### Computed minimum direct gaps across crystals of three elements

For this exercise we computed the minimum direct gaps of 7 crystals of three elements with LDA, using GPAW, and collected the results in the following table. The structures entering these calculations come from an earlier relaxation with PBEsol. The column with the mean atomic mass is derived from the formula and does not come from the calculations.

```
crystal      structure  mean atomic mass (u)  minimum direct gap (eV)
Cd7HgSe8            Cm                 101.2                    0.178
TaAlO4            P2/c                  45.3                    3.803
RbTlO2            R-3m                  80.5                    1.043
LiAuF6             R-3                  39.7                    2.074
Si3SnO8           P2/m                  27.6                    2.981
TiNiSn    half-Heusler                  75.1                    1.186
AlInO3             R32                  38.0                    2.781
```

Of all the crystals here, TaAlO4 has the largest minimum direct gap (3.803 eV), while Cd7HgSe8 has the smallest (0.178 eV). There is a general tendency in the table for the mean atomic mass to decrease as the minimum direct gap increases. Not every pair follows the trend. Compare TaAlO4 and AlInO3: the minimum direct gap is 3.803 eV for TaAlO4 and 2.781 eV for AlInO3, while the mean atomic mass is 45.3 u and 38.0 u, so here the mean atomic mass is higher for the crystal whose minimum direct gap is larger. If we split the table into the 4 crystals that contain oxygen and the remaining ones, the mean minimum direct gap is 2.652 eV for the first group and 1.146 eV for the second.